### Density and volume per atom across crystals that contain antimony

MACE calculations at the MACE-MPA-0 level gave the density and volume per atom of the 19 crystals that contain antimony listed here. Mean atomic masses are taken from the formula and were not calculated.

```
crystal             density (g/cm³)  mean atomic mass (u)  volume per atom (Å³)
RbSb2 (C2/m)                    4.3                 109.7                41.979
AlIn2Sb3 (Pm)                   5.1                 103.7                33.865
In2SbAs (Pmn2_1)                5.4                 106.6                32.821
BiSb (rock salt)                8.4                 165.4                32.522
TlCdSbS (R3m)                   6.0                 117.7                32.474
KSb2 (cubic Laves)              4.8                  94.2                32.313
SrSbP (P4/nmm)                  4.5                  80.1                29.538
TmSb (rock salt)                8.3                 145.3                28.944
InSb (rock salt)                6.9                 118.3                28.591
Ga2InSbAs2 (P3m1)               5.2                  87.6                27.875
AuSn8Sb (C222)                  7.6                 126.8                27.862
Mg3Sb2 (P-3m1)                  3.9                  63.3                26.958
Ga4SbAs3 (Cm)                   5.1                  78.2                25.247
Ca4SbPO (Amm2)                  3.2                  47.0                24.250
Al2Ga2SbP3 (Pm)                 3.7                  51.0                22.690
Sc5HfFeSb2 (Amm2)               6.0                  78.1                21.697
FeSb2 (Fmmm)                    8.3                  99.8                19.884
TaSbO5 (P1)                     6.4                  54.7                14.228
TaSi2SbO8 (I-4m2)               5.8                  40.6                11.634
```

The volume per atom tends to be larger where the mean atomic mass is higher. TmSb runs against this: its mean atomic mass is higher than that of AlIn2Sb3 (145.3 u against 103.7 u), but its volume per atom is smaller (28.944 Å³ against 33.865 Å³).

Averaged over the 3 crystals that contain oxygen, the volume per atom is 16.704 Å³. The remaining crystals average 29.079 Å³. RbSb2 has the largest volume per atom in the table (41.979 Å³), and TaSi2SbO8 has the smallest (11.634 Å³).